**Computed densities of states near the Fermi level of crystals of space group P-6m2 that contain selenium**

We calculated the densities of states near the Fermi level of 14 crystals of space group P-6m2 that contain selenium with PBE+D3(BJ). The calculations were run in VASP, and the results are collected in the table below. The mean atomic mass is given from the formula of each crystal. No calculation of the structure enters it.

| crystal | mean atomic mass (u) | DOS within 0.2 eV of the Fermi level (states/eV per atom) |
|---|---|---|
| VInSe2S2 | 64.6 | 0.64 |
| TiMoTe2Se2 | 92.8 | 0.52 |
| GaAgTeSe | 96.0 | 0.35 |
| NaGaSe2 | 62.7 | 0.54 |
| GaCuSeS | 61.1 | 0.17 |
| NaGaTeSe | 74.8 | 1.04 |
| TaSbSe2S2 | 87.5 | 0.60 |
| TaWTe2Se2 | 129.7 | 0.83 |
| NbWSe4 | 98.8 | 0.45 |
| VWSe4 | 91.8 | 0.26 |
| NbSnSe2S2 | 72.3 | 0.49 |
| GaHgTeSe | 119.2 | 0.29 |
| TaWSe4 | 113.4 | 0.43 |
| ScAsTe2Se2 | 88.8 | 0.69 |

No clear connection between the mean atomic mass and the density of states near the Fermi level can be seen in these data. The highest density of states near the Fermi level in the table belongs to NaGaTeSe (1.04 states/eV per atom). The lowest density of states near the Fermi level belongs to GaCuSeS (0.17 states/eV per atom). The series VWSe4 0.26 states/eV per atom, NbWSe4 0.45 states/eV per atom, TaWSe4 0.43 states/eV per atom replaces one element by the next member of its group at each step. The density of states near the Fermi level does not move the same way throughout.